### Computed longitudinal speed of sound and Debye temperature for crystals that contain strontium

This memo covers 10 crystals that contain strontium. Their longitudinal speed of sound and Debye temperature come from LDA calculations run in Quantum ESPRESSO and are given in the table that follows.

```
crystal                    longitudinal speed of sound (km/s)  elastic Debye temperature (K)
SrTe (rock salt)                                         3.72                            218
SrCaS2 (P4/mmm)                                          5.89                            398
SrCaO2 (P4/mmm)                                          6.87                            541
SrF2 (fluorite)                                          5.44                            386
SrLaCu4Si4 (Cmmm)                                        5.84                            441
LiSrH3 (cubic perovskite)                                6.21                            622
SrCl2 (fluorite)                                         4.46                            252
SrMgGe (half-Heusler)                                    4.35                            266
SrLa3 (Cu3Au type)                                       2.80                            163
Sr3SnTe4 (Pm-3m)                                         3.61                            208
```

The Debye temperature spans a range from 163 K for SrLa3 up to 622 K for LiSrH3. Sorting by Debye temperature and by longitudinal speed of sound gives broadly similar orders, since crystals with a higher Debye temperature tend to have a higher longitudinal speed of sound. When SrLaCu4Si4 and SrCaS2 are compared, the tendency is reversed: SrLaCu4Si4 has the higher Debye temperature, 441 K against 398 K, yet its longitudinal speed of sound is lower, 5.84 km/s against 5.89 km/s.